**Crystals that contain germanium: effective hole mass and effective electron mass**

We calculated the effective hole mass and effective electron mass of 10 crystals that contain germanium with rev-vdW-DF2 in Quantum ESPRESSO 7.5, and the table summarizes the results.

| crystal | structure | hole mass (mₑ) | electron mass (mₑ) |
|---|---|---|---|
| GeBiSbTe4 | R3m | 0.1 | 0.09 |
| Ge4Se3S | Pmc2_1 | 0.4 | 0.23 |
| Ge2SeS | Cc | 0.4 | 0.25 |
| Ge3SnTe2Se2 | Pm | 0.4 | 0.20 |
| Ge3SnSe4 | Cc | 0.5 | 0.23 |
| Ge4SeS3 | Pm | 0.5 | 0.26 |
| Zn2GePbO4 | P4mm | 0.8 | 0.73 |
| Ge5O6 | P2_1/c | 1.0 | 0.50 |
| GePbO2 | Pc | 1.5 | 0.57 |
| ZrGeO3 | I4/m | 1.7 | 0.46 |

The effective hole mass is largest for ZrGeO3 (1.7 mₑ) and smallest for GeBiSbTe4 (0.1 mₑ). Crystals with a larger effective hole mass mostly have a larger effective electron mass as well, though this is a tendency and not a strict rule. The trend does not hold for ZrGeO3 and Zn2GePbO4. The effective hole mass is 1.7 mₑ for ZrGeO3 and 0.8 mₑ for Zn2GePbO4, while the effective electron mass is 0.46 mₑ and 0.73 mₑ respectively, so the effective electron mass of ZrGeO3 is smaller. If we separate out the 4 crystals that contain oxygen, their mean effective hole mass comes to 1.2 mₑ, against 0.4 mₑ for the rest.